### A table of crystals that contain mercury with their maximum zone-centre phonon frequency without LO shift and mean nearest-neighbour distance

Here are 15 crystals that contain mercury. For each one the table gives the maximum zone-centre phonon frequency without LO shift and mean nearest-neighbour distance. These are calculated values, from MACE-MPA-0 runs in MACE 0.3.16. A calculation cannot show that a crystal can be made. Some of those listed exist only on paper.

```
crystal             max. phonon at Γ, no LO shift (cm⁻¹)  mean nearest-neighbour distance (Å)
Hg3SiO5 (P4/nmm)                                   839.1                                1.950
Ba2In2HgO6 (R-3m)                                  607.6                                2.150
Mg2CdHg3O6 (R3)                                    510.2                                2.098
Cu3HgC (Pm-3m)                                     427.9                                2.166
Cu2HgSiSe4 (I-42m)                                 365.1                                2.410
CdHgPBr (Pmm2)                                     358.0                                2.569
Zn2HgS3 (P3m1)                                     311.4                                2.403
Zn7HgS8 (P3m1)                                     307.4                                2.372
Ca2CdHgS4 (P3m1)                                   297.8                                2.637
CaHgGeSe3 (P-6)                                    272.4                                2.654
Cd2Hg2SeS3 (R3m)                                   263.9                                2.596
ZnHg2Se2S (Cm)                                     259.6                                2.487
Mn2HgSe2S (Imm2)                                   256.9                                2.526
HgPbSe2 (R-3m)                                     125.7                                2.966
CuAuHgI4 (P222)                                    118.9                                2.700
```

Crystals with a larger mean nearest-neighbour distance tend to have a lower maximum zone-centre phonon frequency without LO shift. The rule is not strict. Ca2CdHgS4 is an exception. Its mean nearest-neighbour distance is larger than that of ZnHg2Se2S (2.637 Å against 2.487 Å). Yet its maximum zone-centre phonon frequency without LO shift is higher: 297.8 cm⁻¹ against 259.6 cm⁻¹. Take the averages. The 3 crystals that contain oxygen come to 652.3 cm⁻¹ in maximum zone-centre phonon frequency without LO shift, and the rest to 280.4 cm⁻¹. Hg3SiO5 has the highest maximum zone-centre phonon frequency without LO shift in the table, at 839.1 cm⁻¹. CuAuHgI4 has the lowest maximum zone-centre phonon frequency without LO shift, at 118.9 cm⁻¹.